Computed density and Debye temperature for crystals that contain magnesium

The table below lists the density and Debye temperature of 13 crystals that contain magnesium, all calculated with SevenNet-l3i5 in SevenNet.

| crystal | structure | density (g/cm³) | elastic Debye temperature (K) |
|---|---|---|---|
| Mg4Zn3O7 | Cm | 4.87 | 625 |
| Mg4ZnCd2O7 | Cm | 5.39 | 528 |
| MgGa4CdO8 | F-43m | 5.65 | 476 |
| MgBiSbO6 | P4_2nm | 6.64 | 454 |
| Mg3Cd3Cu2O8 | Pmm2 | 6.10 | 390 |
| YMg4NbO8 | I-4 | 3.29 | 390 |
| Ba3MgZn2B3O9F3 | R3 | 4.47 | 355 |
| MgZnCd2O4 | Amm2 | 5.40 | 317 |
| MgZnCd2O4 | P3m1 | 5.37 | 316 |
| Mg2Cd2TeS3 | Pmmm | 4.75 | 282 |
| MgCd3Se2S2 | R3m | 4.45 | 211 |
| Mg2GeSnSe6 | R3 | 4.87 | 201 |
| MgMn2Te3 | P-3m1 | 5.68 | 181 |

In this table, the Debye temperature and the density show no clear relation to each other. Looking down the density column, the largest value belongs to MgBiSbO6 (6.64 g/cm³) and the smallest to YMg4NbO8 (3.29 g/cm³).